Listed below are 11 crystals of space group P3m1 together with their formation energy and lattice parameter a. Each value comes from a calculation with rev-vdW-DF2 in VASP.

```
crystal	formation energy (eV/atom)	a (Å)
ScGe2AsO5	-1.6090	3.28
Zn2GeO3	-1.2901	3.27
HfVSeS3	-1.1945	3.48
Ti2TeS3	-1.1424	3.41
Ta2PtSnSe8	-0.5277	3.64
CrPCl	-0.3950	3.45
PtSeO	-0.3829	3.47
PtSn4Se8S2	-0.3597	3.81
Al2PCl	-0.3572	3.86
W4Te7S	-0.1343	3.49
SiGe2PbTe5	-0.0619	4.15
```

The formation energy and the lattice parameter a mostly move in the same direction. A crystal with a higher formation energy usually also has a larger lattice parameter a. Compare CrPCl and HfVSeS3: the formation energy is higher for CrPCl (-0.3950 eV/atom as opposed to -1.1945 eV/atom), yet the lattice parameter a of CrPCl is smaller, at 3.45 Å against 3.48 Å. The largest lattice parameter a in the table belongs to SiGe2PbTe5 (4.15 Å), and the smallest belongs to Zn2GeO3 (3.27 Å).